### Films with (110) faces, calculated mean nearest-neighbour distance and net spin moment per atom

For 18 films with (110) faces, the mean nearest-neighbour distance and net spin moment per atom below were calculated with PBEsol using Quantum ESPRESSO.

```
crystal         crystal structure                    film  mean nearest-neighbour distance (Å)  net moment per atom (μB)
V2FeRu(110)                P4/mmm                   6.2 Å                               2.4333                       0.0
Al2CoAg(110)               P4/mmm                   6.0 Å                               2.5151                       0.1
NbV2Pt2Si(110)                  –  8 Å, Nb at the surface                               2.4846                       0.3
VPtSi(110)                      –  8 Å, Si at the surface                               2.4384                       0.3
HfTiCrN3(110)                I4mm                   6.5 Å                               2.0338                       0.4
NiPt(110)                  P4/mmm                   9.5 Å                               2.5641                       0.6
NbZn2Fe(110)               P4/mmm                   7.7 Å                               2.5396                       0.6
FeB(110)                 I4_1/amd                   6.2 Å                               1.9000                       0.7
FeCo2NiB2(110)               Fmm2                   7.2 Å                               2.0216                       0.8
TaMn2Al(110)              Heusler                   4.2 Å                               2.4337                       0.8
CrN(110)                rock salt                   4.3 Å                               1.9820                       1.0
CoNi(110)                  P4/mmm                   5.2 Å                               2.4127                       1.3
MnPtAs(110)          half-Heusler                   4.2 Å                               2.4884                       1.4
Fe2RuPb(110)              Heusler                   6.5 Å                               2.6042                       1.6
FePt(110)                       –  8 Å, Fe at the surface                               2.6143                       1.7
MnFe2Ni3(110)                Pmmm                   8.1 Å                               2.4175                       1.8
MnCo(110)               CsCl type                   4.0 Å                               2.3431                       1.9
Fe2Ni(110)                   Cmme                   3.5 Å                               2.2897                       2.1
```

The net spin moment per atom ranges from 0.0 μB for V2FeRu(110) to 2.1 μB for Fe2Ni(110). The mean nearest-neighbour distance and the net spin moment per atom show no clear relation in this table.